### Results for point defects in crystals that contain gallium: maximum shift of a host atom and defect formation energy

The table below covers 16 point defects in crystals that contain gallium. Its columns give the maximum shift of a host atom and defect formation energy. None of these values was measured. They come from SevenNet-0+D3(BJ) calculations in SevenNet 0.13.0.

| crystal | crystal structure | defect | max. shift of a host atom (Å) | defect formation energy (eV) |
|---|---|---|---|---|
| Ga3InSe2S2 | P3m1 | S-on-Se antisite (site 1 of 2), cell of 32 atoms | 0.036 | −0.3 |
| GaInSb2 | P3m1 | H interstitial, cell of 37 atoms | 0.633 | 0.5 |
| Sc2Al3GaN6 | Cm | Sc vacancy (site 1 of 2), cell of 35 atoms | 0.186 | 9.5 |
| Ga3In2P3S3 | Pmm2 | S vacancy (2-fold site), cell of 32 atoms | 0.529 | 1.0 |
| Ga5Sb2As3 | R3m | Ga vacancy (site 5 of 5), cell of 29 atoms | 0.358 | 1.0 |
| InGaZnO4 | R3m | O vacancy (next to 1 Ga and 3 In), cell of 27 atoms | 0.258 | 4.8 |
| GaInN2 | Pmc2_1 | Ga vacancy, cell of 31 atoms | 0.156 | 7.5 |
| Ga2TeSe | P-3m1 | Cu interstitial, cell of 33 atoms | 0.161 | 0.8 |
| Mg3AlGaO6 | R3m | Al interstitial, cell of 45 atoms | 1.296 | 1.6 |
| GaInSeS | P-3m1 | Ga vacancy, cell of 31 atoms | 1.251 | 1.6 |
| AlGa2N3 | I-4m2 | Ga-on-Al antisite, cell of 30 atoms | 0.056 | 1.9 |
| GaSb | zinc blende | Sb vacancy, cell of 31 atoms | 0.610 | 1.7 |
| Ga2InN3 | P-3m1 | F interstitial, cell of 25 atoms | 0.907 | 0.3 |
| GaBSb2 | P-4m2 | Sb interstitial, cell of 33 atoms | 1.505 | 2.4 |
| Ga6Sb5As | P3m1 | Sb vacancy (site 1 of 5), cell of 35 atoms | 0.640 | 1.9 |
| Al2GaBN4 | Aem2 | N interstitial, cell of 33 atoms | 0.596 | 3.2 |

The Sc vacancy in Sc2Al3GaN6 has the highest defect formation energy in the table, at 9.5 eV. The S-on-Se antisite in Ga3InSe2S2 has the lowest defect formation energy, at −0.3 eV. In this table, the maximum shift of a host atom and the defect formation energy show no clear relation. The mean defect formation energy is 4.5 eV for the 5 crystals that contain nitrogen. It is 1.5 eV for all the others. Each defect is neutral. Its energy is counted for atoms exchanged with the pure elements.